Calculated values of the band gap and transverse speed of sound are given below for 12 crystals that contain hafnium. They were obtained with PBE, using the unnamed code.

| crystal | band gap (eV) | transverse speed of sound (km/s) |
|---|---|---|
| Hf2TiMo (Heusler) | 0.000 | 1.84 |
| Hf3GeO8 (C2) | 4.454 | 2.08 |
| HfWSiC (Pmmm) | 0.000 | 2.36 |
| BaHfS3 (cubic perovskite) | 0.733 | 2.78 |
| BaHfTi2O6 (P4/mmm) | 0.000 | 2.92 |
| HfWO4 (P-1) | 0.000 | 3.10 |
| La4ZrHf3O14 (R-3m) | 4.147 | 3.43 |
| BaSrHf2O6 (Fm-3m) | 3.695 | 3.56 |
| ZrHfN2 (C2/m) | 0.000 | 3.80 |
| Hf2SiGeO8 (Cmmm) | 1.526 | 3.98 |
| ScHfN2 (P4/nmm) | 0.000 | 4.31 |
| ScHfN2 (P4/mmm) | 0.000 | 4.41 |

When the entries are compared, no systematic connection is found between the transverse speed of sound and the band gap. The highest transverse speed of sound in the table is found for ScHfN2 (P4/mmm) (4.41 km/s), and the lowest transverse speed of sound for Hf2TiMo (1.84 km/s). With PBE, band gaps are usually obtained smaller than the measured values.